Table 1 lists the lattice parameter a and band gap of 9 crystals of space group Imm2, calculated at the PW91 level with GPAW 26.7.0.

| crystal | a (Å) | band gap (eV) |
|---|---|---|
| Al2GaP3 | 3.90 | 1.674 |
| Si2Ge | 3.94 | 0.598 |
| AlGaInP3 | 4.00 | 1.335 |
| TaNbP2 | 3.34 | 0.000 |
| In3As2N | 4.08 | 0.000 |
| AlGaInAs3 | 4.16 | 0.276 |
| Ga3As2P | 4.02 | 0.508 |
| TaNbN2 | 2.91 | 0.427 |
| TaNbSb2 | 3.71 | 0.000 |

No clear relation between band gap and lattice parameter a is apparent in this table. A mean band gap of 1.095 eV is found for the 3 crystals that contain aluminium, and one of 0.256 eV for all others.